Transverse speed of sound and shear modulus computed for crystals that contain sulfur

The transverse speed of sound and shear modulus given here for 18 crystals that contain sulfur are results of PET-MAD-S 1.6 calculations carried out with UPET.

| crystal | structure | transverse speed of sound (km/s) | shear modulus (GPa) |
|---|---|---|---|
| Zr2SeS | Imm2 | 3.569 | 80.8 |
| Nb4P4SeS3 | C2 | 3.460 | 67.0 |
| Sc2GeS | R-3m | 3.435 | 48.9 |
| KTaS3 | cubic perovskite | 3.159 | 46.2 |
| Zn2BeSeS2 | P3m1 | 3.042 | 38.4 |
| ZnS | zinc blende | 2.884 | 33.9 |
| MgZn4SeS4 | R3m | 2.747 | 29.6 |
| Ge3Se2S | P-3m1 | 2.629 | 36.2 |
| MoSn3S8 | R-3m | 2.453 | 25.2 |
| Mg3Zn2CdSe3S3 | Cm | 2.416 | 22.2 |
| Mg6TeSe3S2 | P3m1 | 2.401 | 17.5 |
| GaCuSeS | P3m1 | 2.296 | 25.9 |
| Zr4Te3SeS4 | R3m | 2.171 | 22.4 |
| PbS | rock salt | 1.927 | 27.5 |
| Ga2In6Te6SeS | P1 | 1.631 | 17.0 |
| SnAs2S4 | Pnma | 1.450 | 8.3 |
| CdHg3SeS3 | Amm2 | 1.374 | 13.0 |
| Na2HgSnTe2S2 | Fmm2 | 1.234 | 6.7 |

Among the crystals listed, the transverse speed of sound is highest for Zr2SeS at 3.569 km/s and lowest for Na2HgSnTe2S2 at 1.234 km/s. A tendency is seen for the shear modulus to be higher in crystals whose transverse speed of sound is higher.

This does not hold for Mg3Zn2CdSe3S3 and PbS. The transverse speed of sound of Mg3Zn2CdSe3S3 is higher, 2.416 km/s against 1.927 km/s, while its shear modulus is lower, 22.2 GPa against 27.5 GPa. The tendency is likewise not followed by Mg6TeSe3S2 when compared with Zr4Te3SeS4. With 2.401 km/s against 2.171 km/s, the transverse speed of sound of Mg6TeSe3S2 is higher, while its shear modulus of 17.5 GPa is lower than the shear modulus of 22.4 GPa found for Zr4Te3SeS4. The 3 crystals that contain tin have a mean transverse speed of sound of 1.712 km/s, the others one of 2.609 km/s.